### Computed defect formation energy and density of states near the Fermi level for point defects in crystals that contain nickel

The table below gives the defect formation energy and density of states near the Fermi level of 8 point defects in crystals that contain nickel. All values were obtained from PBEsol calculations carried out in Quantum ESPRESSO 7.5.

\begin{tabular}{lrrrr}
\hline
crystal & crystal structure & defect & defect formation energy (eV) & DOS within 0.4 eV of the Fermi level (states/eV per atom) \\
\hline
CoNiSi4 & P4/mmm & Si-on-Co antisite, −1\% biaxial strain in the (001) plane, cell of 24 atoms & 3.812 & 0.3 \\
Ni3PdSi2Ge2 & Pm & Pd vacancy, cell of 31 atoms & 2.006 & 0.3 \\
Ni3PdSi4 & Pm & Si-on-Ni antisite (site 3 of 3), cell of 32 atoms & 2.564 & 0.3 \\
Ni2HN & P-4m2 & O interstitial, cell of 33 atoms & 3.240 & 0.4 \\
TiNiSi4 & R-3m & Ti-on-Si antisite (7-fold site), cell of 24 atoms & 1.725 & 0.5 \\
NiAs & NiAs type & Ni-on-As antisite, cell of 32 atoms & 1.943 & 0.6 \\
NiSe & NiAs type & Ni-on-Se antisite, cell of 32 atoms & 0.979 & 0.8 \\
CoNi3 & Cu3Au type & Ni vacancy, cell of 31 atoms & 1.827 & 1.4 \\
\hline
\end{tabular}

Of the crystals in the table, 4 contain silicon. Their mean density of states near the Fermi level is 0.3 states/eV per atom, whereas the remaining crystals average 0.8 states/eV per atom. The defect formation energy broadly decreases as the density of states near the Fermi level increases across the table. The comparison of the O interstitial in Ni2HN with the Pd vacancy in Ni3PdSi2Ge2 runs counter to this trend. Although the O interstitial in Ni2HN has the higher density of states near the Fermi level of the two (0.4 states/eV per atom against 0.3 states/eV per atom), its defect formation energy is higher (3.240 eV against 2.006 eV).

All defects are treated in the neutral charge state, with the elemental phases as the reservoirs for added or removed atoms.